**A computational survey of surface energy and ionisation energy in films with (010) faces**

This table lists 10 films with (010) faces together with their surface energy and ionisation energy, each computed with PBEsol as implemented in Quantum ESPRESSO 7.5.

| crystal | crystal structure | film | surface energy (J/m²) | ionisation energy (eV) |
|---|---|---|---|---|
| GaBSO2(010) | Ima2 | 18.0 Å | 0.47 | 6.2 |
| Zn4SeS3(010) | Cm | 7.7 Å | 0.43 | 6.1 |
| Mg2ZnHgSe4(010) | Cm | 8.4 Å | 0.33 | 6.0 |
| Al2Ga3AsP4(010) | Cm | 3.9 Å | 0.71 | 5.7 |
| BaSrI2F2(010) | P2_1/m | 6.8 Å | 0.33 | 5.6 |
| Al2GaInP4(010) | Cm | 7.9 Å | 0.85 | 5.6 |
| AlGaInN3(010) | Cm | 8.1 Å | 1.83 | 5.4 |
| AlGaBP3(010) | Imm2 | 3.6 Å | 0.74 | 5.2 |
| KAgO2(010) | P2_1/c | 5.6 Å | 0.80 | 4.3 |
| SrSiN2(010) | P2_1/c | 10.9 Å | 1.61 | 3.7 |

Values of the ionisation energy range from 3.7 eV for SrSiN2(010) to 6.2 eV for GaBSO2(010). In broad terms, the ionisation energy tends to be lower where the surface energy is higher.

Comparing GaBSO2(010) with BaSrI2F2(010) illustrates a departure from the trend. With a surface energy of 0.47 J/m² against 0.33 J/m², GaBSO2(010) might be expected to follow the pattern, yet its ionisation energy of 6.2 eV is higher than the 5.6 eV found for BaSrI2F2(010). Likewise, Al2GaInP4(010) exceeds AlGaBP3(010) in surface energy, with a higher value of 0.85 J/m² against 0.74 J/m², whilst its ionisation energy of 5.6 eV is higher than the 5.2 eV obtained for AlGaBP3(010).